This table reports calculated surface energy and mean nearest-neighbour distance for 15 films with (100) faces that contain antimony. The calculations used SevenNet-0 in SevenNet.

| crystal | crystal structure | film | surface energy (J/m²) | mean nearest-neighbour distance (Å) |
|---|---|---|---|---|
| AlIn2Sb3(100) | I-4m2 | 4.5 Å | 0.30 | 2.74 |
| La4BiSb(100) | I4mm | 9.4 Å | 0.49 | 3.29 |
| Mg2SbN3(100) | Cmc2_1 | 5.1 Å | 1.22 | 2.01 |
| KCo2SbAs(100) | I4mm | 3.8 Å | 0.79 | 2.48 |
| Ga5SbP4(100) | I-4m2 | 3.9 Å | 0.47 | 2.34 |
| Al2Ga3Sb2As3(100) | I-4m2 | 8.4 Å | 0.46 | 2.50 |
| AlGa2SbAs2(100) | Imm2 | 8.3 Å | 0.48 | 2.49 |
| LiLaSb2(100) | P4/nmm | 4.3 Å | 0.63 | 2.99 |
| TiGeSb(100) | P4/nmm | 3.7 Å | 0.84 | 2.64 |
| GaNi2Sb(100) | Pmn2_1 | 7.3 Å | 1.05 | 2.45 |
| InNi2Sb(100) | Pmn2_1 | 7.7 Å | 0.81 | 2.53 |
| Ga5Sb4As(100) | Imm2 | 6.5 Å | 0.38 | 2.58 |
| AlGa2Sb2As(100) | I-4m2 | 5.3 Å | 0.05 | 2.68 |
| AlIn2SbP2(100) | I4mm | 3.7 Å | 0.27 | 2.46 |
| Ga3SbS4(100) | I4/mmm | 5.5 Å | -0.05 | 2.44 |

Mg2SbN3(100) has the highest surface energy in the table (1.22 J/m²), and Ga3SbS4(100) the lowest surface energy (-0.05 J/m²). The table reveals no consistent connection between surface energy and mean nearest-neighbour distance.